The electronic permittivity, Debye temperature, static permittivity and heat capacity at 300 K below were calculated for 10 crystals of space group P-43m with PBEsol, using VASP.

| crystal | electronic relative permittivity | elastic Debye temperature (K) | static relative permittivity | isobaric heat capacity at 300 K (J/(K·mol of atoms)) |
|---|---|---|---|---|
| K7NaSe4 | 3.44 | 185.4 | 7.4 | 25 |
| K5Na3S4 | 3.35 | 226.1 | 7.5 | 25 |
| K7NaS4 | 3.23 | 237.4 | 7.1 | 25 |
| Zn3BeTe4 | 8.61 | 245.7 | 10.7 | 23 |
| Mg3ZnSe4 | 5.30 | 243.9 | 8.0 | 23 |
| Zn3BeS4 | 5.89 | 410.7 | 8.6 | 22 |
| Be4TeSe3 | 6.54 | 412.1 | 8.1 | 20 |
| Be4Se3S | 5.95 | 494.8 | 7.7 | 19 |
| SiGe3C4 | 7.79 | 796.4 | 10.9 | 16 |
| GaB3N4 | 4.99 | 1232.0 | 9.1 | 12 |

Crystals with a higher heat capacity at 300 K mostly have a lower Debye temperature. Averaged over the 3 crystals that contain potassium, the Debye temperature is 216.3 K. For the others it is 547.9 K. At 1232.0 K, the Debye temperature of GaB3N4 is the highest in the table. At 185.4 K, that of K7NaSe4 is the lowest.